## Computed band gap, electron affinity and ionisation energy for films with (010) faces

Calculations with revTPSS in VASP provided the band gap, electron affinity and ionisation energy of 11 films with (010) faces, which are listed in the table below. The crystal structures used in these calculations had previously been relaxed with PBEsol.

| crystal | crystal structure | film | band gap (eV) | electron affinity (eV) | ionisation energy (eV) |
|---|---|---|---|---|---|
| CsPbBr3(010) | Pnma | 4.5 Å | 4.051 | 2.33 | 6.38 |
| ZrHfO4(010) | – | 7 Å, O at the surface | 3.663 | 2.11 | 5.78 |
| GaHO2(010) | Pnma | 4.5 Å | 3.014 | 5.44 | 8.46 |
| Si2GeN4(010) | P2_1/m | 6.0 Å | 1.846 | 4.36 | 6.20 |
| GaIn2As2P(010) | Cm | 8.3 Å | 1.245 | 3.81 | 5.05 |
| Pb5SeS4(010) | Immm | 11.9 Å | 1.159 | 3.22 | 4.38 |
| Sc2GaN3(010) | Immm | 8.9 Å | 0.938 | 3.00 | 3.94 |
| Y2Sc2InN5(010) | Immm | 9.3 Å | 0.746 | 2.85 | 3.59 |
| AlIn2N3(010) | Imm2 | 10.2 Å | 0.687 | 4.34 | 5.02 |
| Ge5Te2Se2S(010) | Cm | 8.0 Å | 0.533 | 4.21 | 4.74 |
| Ga3In2SbAs4(010) | Cm | 6.3 Å | 0.234 | 4.68 | 4.91 |

The table shows a tendency for the band gap to be larger in crystals whose ionisation energy is higher. The trend does not hold for AlIn2N3(010) and Pb5SeS4(010). Although the ionisation energy of AlIn2N3(010) is higher, at 5.02 eV compared with 4.38 eV, its band gap is smaller: 0.687 eV against 1.159 eV.

A further exception is Ga3In2SbAs4(010) against Sc2GaN3(010): its ionisation energy is higher (4.91 eV against 3.94 eV), yet its band gap is smaller (0.234 eV against 0.938 eV). Among these crystals, CsPbBr3(010) has the largest band gap, at 4.051 eV, and Ga3In2SbAs4(010) the smallest, at 0.234 eV.